# Gallium-doped crystals: maximum gap near the Fermi level and change in volume per atom from calculations

For 6 gallium-doped crystals we calculated the maximum gap near the Fermi level and change in volume per atom with PBE in the unnamed plane-wave code, and the table collects the results.

```
crystal     crystal structure                                                               defect  max. gap near the Fermi level (eV)  change in volume (%)
SiO2                       C2                                           Ga-doped, cell of 24 atoms                               5.175                   2.6
MgZnSiGeO6                 R3                                           Ga-doped, cell of 40 atoms                               2.887                   1.8
MgZn2O3                Cmc2_1                                           Ga-doped, cell of 24 atoms                               1.380                   1.1
MgMnTe2                 P-4m2                                           Ga-doped, cell of 32 atoms                               1.034                  -0.2
ZrPtSn           half-Heusler                                           Ga-doped, cell of 48 atoms                               0.983                  -0.4
Si3Sn                   P-4m2  Ga-doped, +1.6% biaxial strain in the (001) plane, cell of 32 atoms                               0.365                   0.3
```

- If you scan the change in volume per atom column, the top value belongs to Ga-doped SiO2 with 2.6 % and the bottom value to Ga-doped ZrPtSn with -0.4 %.
- Roughly speaking, the crystals that have the larger change in volume per atom are also the ones with the larger maximum gap near the Fermi level, though there are exceptions.
- One pair that breaks the pattern is Ga-doped Si3Sn and Ga-doped MgMnTe2. The change in volume per atom of Ga-doped Si3Sn is 0.3 % and that of Ga-doped MgMnTe2 is -0.2 %, yet the maximum gap near the Fermi level of Ga-doped Si3Sn, 0.365 eV, is smaller than the 1.034 eV of Ga-doped MgMnTe2.
- Averaged over the 3 crystals that contain oxygen, the change in volume per atom is 1.8 %. Over the remaining crystals it is -0.1 %.